# Table of ionisation energy, mean nearest-neighbour distance, band gap and surface energy for films that contain selenium

Listed here are ionisation energy, mean nearest-neighbour distance, band gap and surface energy for 17 films that contain selenium. They were obtained from calculations with Quantum ESPRESSO at the PBEsol level.

```
crystal            crystal structure    film  ionisation energy (eV)  mean nearest-neighbour distance (Å)  band gap (eV)  surface energy (J/m²)
CdPbSe2(10-10)                P6_3mc   7.3 Å                   5.276                                2.678            1.3                    0.2
Pb4TeSe2S(100)                I4/mmm   6.2 Å                   4.277                                2.799            1.0                    0.2
Cd3HgTe3Se(11-20)                R3m   9.1 Å                   5.266                                2.713            1.1                    0.2
ZnHgSe2(11-20)                  P3m1   6.2 Å                   5.711                                2.451            1.5                    0.2
Cd3TeSe2(10-10)               P6_3mc  11.4 Å                   5.302                                2.636            0.9                    0.2
SnPb4TeSe4(11-20)                R3m   4.3 Å                   4.656                                2.808            1.3                    0.3
InCuSe2(11-20)                  P3m1   4.1 Å                   5.054                                2.385            1.0                    0.3
Sc2GeTe2Se2(010)                Imm2   8.5 Å                   4.771                                2.659            0.5                    0.4
ZnSe(10-10)                 wurtzite   6.9 Å                   5.677                                2.369            1.8                    0.4
Pb2TeSe(100)                    C2/m  14.5 Å                   4.120                                2.977            0.5                    0.4
Pb3Se2S(001)                    Immm  12.8 Å                   4.679                                2.847            0.7                    0.4
Zn3Cd2SeS4(11-20)                R3m   7.9 Å                   5.949                                2.347            1.9                    0.4
Ge5Te2Se2S(11-20)                R3m   6.0 Å                   4.844                                2.516            0.5                    0.4
BeCdSeS(11-20)                   R3m   5.8 Å                   6.032                                2.180            2.2                    0.4
Zn4CdSeS4(11-20)                 R3m   7.8 Å                   5.955                                2.306            2.1                    0.4
CaSe(001)                  rock salt   8.8 Å                   4.769                                2.896            2.1                    0.4
MgSe(11-20)                 wurtzite   6.3 Å                   6.132                                2.518            2.8                    0.5
```

The mean nearest-neighbour distance and the ionisation energy broadly move in opposite directions: a larger mean nearest-neighbour distance usually comes with a lower ionisation energy. The tendency does not hold for MgSe(11-20) compared with ZnSe(10-10). With a larger mean nearest-neighbour distance (2.518 Å, against 2.369 Å for ZnSe(10-10)), MgSe(11-20) has a higher ionisation energy, 6.132 eV against 5.677 eV. Averaged over the 5 crystals that contain lead, the ionisation energy is 4.602 eV, against 5.455 eV for the remaining crystals.